Table of band gaps for crystals of space group Fm-3m that contain oxygen

The table lists the band gaps of 10 crystals of space group Fm-3m that contain oxygen, calculated with RPBE in SIESTA. The structures were relaxed beforehand with PBEsol. The column for mean atomic mass is derived from the formula alone.

```
crystal    mean atomic mass (u)  band gap (eV)
Sr2NiMoO6                 42.59           0.91
Sr2TiSnO6                 43.78           3.21
La2TiCuO6                 48.52           0.00
Sr2RuSnO6                 49.10           0.00
Sr2AlBiO6                 50.72           0.15
Ba2MnMoO6                 52.15           0.00
Sr2TiBiO6                 52.81           0.00
Sr2FeBiO6                 53.61           0.00
Ba2TiSnO6                 53.72           2.93
Sr2HfSnO6                 56.84           4.17
```

Averaged over the 4 crystals that contain tin, the band gap is 2.58 eV. The remaining crystals average 0.18 eV. No clear trend links band gap and mean atomic mass across these crystals. Calculations of this kind do not show whether all of these crystals can be made, and some exist only on paper.